Using SCAN in VASP 6.6.1, we calculated the electron affinity and minimum direct gap of 14 films that contain indium, and the results are collected in the table below. Each structure had first been relaxed with PBE, a separate method from that used for the calculations themselves.

```json
[
  {"crystal": "Al2In3As4P(11-20)", "crystal structure": "R3m", "film": "4.2 Å", "electron affinity (eV)": 3.6, "minimum direct gap (eV)": 2.1},
  {"crystal": "YScInN3(010)", "crystal structure": "–", "film": "7 Å, Y at the surface", "electron affinity (eV)": 2.5, "minimum direct gap (eV)": 1.8},
  {"crystal": "Ga2In3Sb2As3(11-20)", "crystal structure": "R3m", "film": "4.4 Å", "electron affinity (eV)": 3.8, "minimum direct gap (eV)": 1.6},
  {"crystal": "KInTe2(101)", "crystal structure": "I4/mcm", "film": "11.3 Å", "electron affinity (eV)": 3.5, "minimum direct gap (eV)": 1.6},
  {"crystal": "AlInAs2(11-20)", "crystal structure": "R3m", "film": "8.4 Å", "electron affinity (eV)": 3.9, "minimum direct gap (eV)": 1.5},
  {"crystal": "Al2InAs3(010)", "crystal structure": "Imm2", "film": "18.7 Å", "electron affinity (eV)": 4.3, "minimum direct gap (eV)": 1.4},
  {"crystal": "AlInBiSb(11-20)", "crystal structure": "R3m", "film": "4.6 Å", "electron affinity (eV)": 3.8, "minimum direct gap (eV)": 1.3},
  {"crystal": "In2O3(10-11)", "crystal structure": "R-3c", "film": "9.2 Å", "electron affinity (eV)": 5.7, "minimum direct gap (eV)": 1.2},
  {"crystal": "AlGaInAs3(11-20)", "crystal structure": "P3m1", "film": "10.4 Å", "electron affinity (eV)": 4.1, "minimum direct gap (eV)": 1.2},
  {"crystal": "AlInSbAs(11-20)", "crystal structure": "R3m", "film": "8.8 Å", "electron affinity (eV)": 4.0, "minimum direct gap (eV)": 1.1},
  {"crystal": "GaInSb2(11-20)", "crystal structure": "P3m1", "film": "6.8 Å", "electron affinity (eV)": 4.4, "minimum direct gap (eV)": 1.1},
  {"crystal": "GaInAsP(11-20)", "crystal structure": "R3m", "film": "6.2 Å", "electron affinity (eV)": 4.6, "minimum direct gap (eV)": 1.0},
  {"crystal": "GaIn4As5(100)", "crystal structure": "Imm2", "film": "6.5 Å", "electron affinity (eV)": 4.4, "minimum direct gap (eV)": 0.9},
  {"crystal": "In2SbAs(110)", "crystal structure": "–", "film": "9 Å, As at the surface", "electron affinity (eV)": 4.2, "minimum direct gap (eV)": 0.6}
]
```

The minimum direct gap spans the range from 0.6 eV for In2SbAs(110) to 2.1 eV for Al2In3As4P(11-20). The electron affinity and the minimum direct gap pull in opposite directions for most of these crystals, a larger electron affinity generally coming with a smaller minimum direct gap. One pair that breaks the pattern is In2O3(10-11) and In2SbAs(110). Although In2O3(10-11) has a larger electron affinity (5.7 eV, compared with 4.2 eV for In2SbAs(110)), its minimum direct gap is larger (1.2 eV, compared with 0.6 eV). The same thing happens with Al2InAs3(010) and AlInSbAs(11-20), whose electron affinities are 4.3 eV and 4.0 eV respectively. Despite the larger electron affinity, Al2InAs3(010) ends up with a minimum direct gap of 1.4 eV, which is larger than the 1.1 eV of AlInSbAs(11-20).